Calculations with PBE+U in VASP give the net spin moment per atom, volume per atom and formation energy of the 7 crystals that contain chromium listed in the table below. The mean atomic mass needs no calculation of this kind, since the formula determines it.

\begin{tabular}{lrrrrr}
\hline
crystal & structure & net moment per atom (μB) & mean atomic mass (u) & volume per atom (Å³) & formation energy (eV/atom) \\
\hline
Cr2Ag5O6 & P-31m & 0.4 & 56.87 & 13.0 & -1.10 \\
GdCrO3 & Pnma & 0.0 & 51.45 & 11.7 & -3.16 \\
K3CrF6 & Fm-3m & 0.3 & 28.33 & 17.7 & -3.10 \\
Na4CrO4 & P-1 & 0.2 & 23.11 & 14.2 & -1.91 \\
Cr2AlF9 & Cmcm & 0.0 & 25.16 & 14.2 & -3.32 \\
Rb2CrTlF6 & Fm-3m & 0.3 & 54.13 & 19.5 & -2.89 \\
SrCaCr4O8 & Immm & 0.9 & 33.12 & 13.5 & -2.47 \\
\hline
\end{tabular}

A higher formation energy mostly goes together with a larger net spin moment per atom in this table, although some crystals depart from this. Compare Na4CrO4 with K3CrF6. The formation energy is -1.91 eV/atom for Na4CrO4 and -3.10 eV/atom for K3CrF6, so that of Na4CrO4 is higher. Even so, the net spin moment per atom of Na4CrO4, 0.2 μB, is smaller than that of K3CrF6, 0.3 μB.